The table lists the calculated formation energy, density and volume per atom of 12 crystals that contain gallium, obtained with PET-MAD-S 1.6+D3(BJ) in UPET 0.3.1. The mean atomic mass is not a calculated result but follows from the chemical formula.

```
crystal,mean atomic mass (u),formation energy (eV/atom),density (g/cm³),volume per atom (Å³)
Ga2InN3 (Cm),49.38,-0.477,6.5,12.606
AlGa3In4Sb8 (I-4m2),104.34,-0.194,5.5,31.428
GaInTeSe (R3m),97.78,-0.548,5.5,29.660
AlGa2In9Te3Se9 (P31m),95.56,-0.593,5.4,29.417
AlGa4Sb5 (I-4),91.47,-0.215,5.3,28.550
GaIn2As2P (I-4m2),80.03,-0.376,5.3,25.238
Ga3InSe4 (P3m1),79.98,-0.666,5.2,25.505
Ga2PN (Pmc2_1),46.11,-0.439,5.0,15.201
AlGaB2N4 (Amm2),21.79,-0.959,4.5,8.132
AlGaInBP4 (Cm),43.28,-0.315,3.8,18.932
GaB3N4 (Imm2),19.77,-0.743,3.0,10.845
Al5GaP6 (Pm),32.54,-0.685,2.7,20.188
```

The volume per atom ranges from 8.132 Å³ for AlGaB2N4 to 31.428 Å³ for AlGa3In4Sb8. In most cases the volume per atom is larger where the mean atomic mass is higher. Although the mean atomic mass of Ga2InN3 is higher than that of Al5GaP6 (49.38 u against 32.54 u), its volume per atom is smaller (12.606 Å³ against 20.188 Å³).